We calculated the ionisation energy and minimum direct gap of 6 films with (001) faces with PBE+D4, using CP2K, and the results are collected in the table. Before these calculations, the structures had been relaxed with a different method, PBEsol.

```
crystal      crystal structure    film  ionisation energy (eV)  minimum direct gap (eV)
Na2S(001)                 Pnma  12.5 Å                    3.88                      1.9
Li2HIO(001)               Pnma   9.7 Å                    5.76                      3.9
AlN(001)             rock salt  22.2 Å                    4.77                      3.5
KF(001)              rock salt  16.0 Å                    6.00                      5.4
CsCNO(001)                Pnma  11.2 Å                    5.62                      4.5
SrO(001)             rock salt  10.3 Å                    3.51                      2.6
```

The minimum direct gap and the ionisation energy tend to move together. A larger minimum direct gap usually comes with a higher ionisation energy, but not in every case. CsCNO(001) does not fit this tendency: its minimum direct gap is larger than that of Li2HIO(001) (4.5 eV against 3.9 eV), yet its ionisation energy is lower (5.62 eV against 5.76 eV). Of all the crystals listed, KF(001) has the largest minimum direct gap (5.4 eV) and Na2S(001) the smallest (1.9 eV).